**Crystals of three elements, with calculated volume per atom, net spin moment per atom and formation energy**

The table listed the volume per atom, net spin moment per atom and formation energy of 12 crystals of three elements, calculated with PBE+U in VASP 6.6.1. The mean atomic mass was not a calculated result. It followed directly from the chemical formula.

| crystal | volume per atom (Å³) | net moment per atom (μB) | mean atomic mass (u) | formation energy (eV/atom) |
|---|---|---|---|---|
| Al3NiO6 (Pc) | 9.0 | 0.1 | 23.56 | -2.79 |
| CrCuF5 (Pnma) | 13.7 | 0.6 | 30.08 | -2.47 |
| Na4V5O12 (P-3) | 11.3 | 0.2 | 25.65 | -2.34 |
| SrCr4O7 (C2/c) | 15.0 | 1.0 | 33.97 | -2.21 |
| Mn3GeO5 (P-42_1m) | 12.8 | 0.0 | 35.27 | -2.05 |
| K5Fe3O6 (I-42d) | 18.8 | 0.2 | 32.79 | -1.61 |
| Cr2HgO5 (Cmcm) | 14.6 | 0.0 | 48.07 | -1.50 |
| Mg4Ni6O13 (Fmm2) | 13.4 | 0.0 | 28.58 | -1.48 |
| EuCdPt (Pnma) | 24.3 | 2.4 | 153.15 | -0.70 |
| Gd3Co11Si4 (P6/mmm) | 13.9 | 0.8 | 68.46 | -0.44 |
| Eu2Ga10Ni (I4/mmm) | 19.7 | 0.0 | 81.53 | -0.40 |
| Eu2Ga9Ru5 (I4/mmm) | 16.7 | 0.0 | 89.80 | -0.37 |

Of the crystals listed, Eu2Ga9Ru5 had the highest formation energy, -0.37 eV/atom, and Al3NiO6 had the lowest formation energy, -2.79 eV/atom. The crystals with the higher mean atomic mass generally also had the higher formation energy. Not every crystal followed this tendency. SrCr4O7, with a mean atomic mass of 33.97 u, had a higher mean atomic mass than Mg4Ni6O13 (28.58 u), yet its formation energy of -2.21 eV/atom was lower than the -1.48 eV/atom of Mg4Ni6O13. The 3 crystals that contain europium had a mean formation energy of -0.49 eV/atom, the others a mean of -1.88 eV/atom.